For 17 crystals that contain zirconium, density, effective electron mass, effective hole mass and formation energy were calculated with PBEsol using VASP 6.6.1. The results are given below.

| crystal | density (g/cm³) | electron mass (mₑ) | hole mass (mₑ) | formation energy (eV/atom) |
|---|---|---|---|---|
| ZrHf3O8 (R-3m) | 9.836 | 1.022 | 0.71 | -3.595 |
| ZrSnPb2O6 (I4mm) | 8.512 | 0.321 | 0.66 | -2.042 |
| Zr2Pb3O7 (I4/mmm) | 8.481 | 0.401 | 0.53 | -2.258 |
| Zr2TiSnPb4O12 (I4mm) | 8.280 | 0.322 | 0.64 | -2.255 |
| Zr3Hf2O10 (R-3m) | 8.163 | 0.848 | 0.70 | -3.561 |
| ZrGePb2N4 (Cm) | 8.119 | 0.495 | 0.81 | -0.337 |
| Zr5HfN8 (R-3m) | 6.649 | 0.239 | 0.62 | -1.685 |
| Zr3SnO8 (Immm) | 5.698 | 0.604 | 1.86 | -3.045 |
| Ba2SrZr2Nb2O12 (R-3m) | 5.662 | 0.577 | 1.33 | -3.171 |
| Sr2Zr3SnO9 (P4/mmm) | 5.582 | 0.873 | 1.62 | -3.047 |
| Ca2ZrPbO6 (Fm-3m) | 5.544 | 0.364 | 1.26 | -2.403 |
| ZrSi2GeO8 (Pm) | 5.106 | 0.669 | 1.67 | -2.609 |
| ZrSiO4 (Cmmm) | 4.927 | 0.574 | 1.68 | -2.972 |
| MgZrAl2O6 (R32) | 4.687 | 0.645 | 0.86 | -3.087 |
| ZrTiO4 (Pmma) | 4.401 | 0.708 | 1.74 | -3.317 |
| Ca2ZrTiO6 (P4/mmm) | 4.163 | 0.579 | 1.44 | -3.201 |
| Ca2ZrTiO6 (R3m) | 4.118 | 1.047 | 1.39 | -3.240 |

The largest effective hole mass in the table belongs to Zr3SnO8 (1.86 mₑ), the smallest to Zr2Pb3O7 (0.53 mₑ). Effective hole mass and density tend to move in opposite directions in this table. Compare Zr3SnO8 (effective hole mass 1.86 mₑ, density 5.698 g/cm³) with MgZrAl2O6 (effective hole mass 0.86 mₑ, density 4.687 g/cm³). Here the crystal with the larger effective hole mass has the higher density. Another exception occurs for ZrHf3O8 relative to Zr5HfN8. Effective hole mass: 0.71 mₑ for ZrHf3O8, 0.62 mₑ for Zr5HfN8, so the effective hole mass of ZrHf3O8 is larger. Density: 9.836 g/cm³ for ZrHf3O8, 6.649 g/cm³ for Zr5HfN8, so the density of ZrHf3O8 is higher. Of the crystals in the table, 3 contain hafnium. Their mean effective hole mass is 0.68 mₑ, compared with 1.25 mₑ for the others.